Young's modulus, elastic constant C12, longitudinal speed of sound and Poisson's ratio for a set of crystals that contain tantalum

The data cover 13 crystals that contain tantalum. For each one the table gives the Young's modulus, elastic constant C12, longitudinal speed of sound and Poisson's ratio. We calculated them with PBEsol, using the unnamed code.

```
crystal    structure  Young's modulus (GPa)  C12 (GPa)  longitudinal speed of sound (km/s)  Poisson's ratio
Na3TaSe3S        R3m                      9          4                                 2.2           0.3155
TiTaNbRu3       P4mm                    246        146                                 5.7           0.3322
Ti2Ta2VN5      P-6m2                    517        190                                 7.8           0.2304
Ta2NbSiC4       P3m1                    206        135                                 6.1           0.3389
TaAl3Ni2      P4/mmm                    225         99                                 6.0           0.2816
Ta2NbCN2        P3m1                    535        205                                 7.0           0.2323
Ta3Mo5         Im-3m                    268        163                                 5.4           0.3257
TiTaC2        P4/mmm                    555        208                                 7.8           0.2009
Ta3Pt          Pm-3n                    267        134                                 4.6           0.3165
TaSi2C3         P3m1                    261        124                                 7.3           0.2965
Ta2VMo3       P4/mmm                    208        163                                 5.3           0.3581
TiTaVC3         I4mm                    529        212                                 8.3           0.2139
TaNbRuC        P-6m2                    264        194                                 5.8           0.3363
```

In most cases, the Poisson's ratio is lower where the Young's modulus is higher. This is a tendency, not a rule. The trend does not hold for Ta3Mo5 and TaAl3Ni2. Young's modulus: 268 GPa for Ta3Mo5, 225 GPa for TaAl3Ni2. Poisson's ratio: 0.3257 for Ta3Mo5, 0.2816 for TaAl3Ni2. So Ta3Mo5 has the higher Young's modulus, but its Poisson's ratio is higher. For the 4 crystals that contain titanium, the Poisson's ratio averages 0.2444. For the remaining crystals it averages 0.3113.